# Poisson's ratio and longitudinal speed of sound across crystals of space group P-6m2 that contain nitrogen

Here are 16 crystals of space group P-6m2 that contain nitrogen with their Poisson's ratio and longitudinal speed of sound. The values come from PET-OMat-S calculations run in UPET 0.3.1. The mean atomic mass is taken from the formula, not from any of the calculations.

```
crystal   Poisson's ratio  mean atomic mass (u)  longitudinal speed of sound (km/s)
V2CN                 0.34                  32.0                                 8.4
CrMoCN               0.24                  43.5                                 9.0
VMoN2                0.26                  43.7                                 8.9
Nb5VN6               0.29                  50.0                                 8.2
Nb3CN2               0.24                  53.1                                 8.3
NbMo2CN2             0.24                  54.1                                 8.6
TaVN2                0.22                  65.0                                 7.5
Ta2CrCN2             0.25                  75.7                                 6.4
TiW2CN2              0.22                  75.9                                 7.2
VW2N3                0.28                  76.8                                 6.6
WMoN2                0.34                  77.0                                 6.5
Ta2MoCN2             0.26                  83.0                                 6.7
W3MoN4               0.34                  87.9                                 6.1
W4MoN5               0.33                  90.1                                 6.1
Ta5MoN6              0.25                  90.4                                 6.7
Ta2WCN2              0.26                  97.6                                 6.3
```

As a rule, a higher mean atomic mass goes along with a lower longitudinal speed of sound in this table, though it doesn't hold for every pair. Ta2MoCN2 and Ta2CrCN2 go against it. The mean atomic mass of Ta2MoCN2 is higher than that of Ta2CrCN2 (83.0 u and 75.7 u), but the longitudinal speed of sound of Ta2MoCN2 is higher: 6.7 km/s compared with 6.4 km/s. For the 6 crystals that contain tungsten, the mean longitudinal speed of sound is 6.5 km/s. For all the others it is 7.9 km/s. Look at Ta2CrCN2 6.4 km/s, Ta2MoCN2 6.7 km/s, Ta2WCN2 6.3 km/s: one element changes down a group, but there is no steady rise or fall in the longitudinal speed of sound. These results don't settle whether all of the crystals can be made. Some are known only from calculations.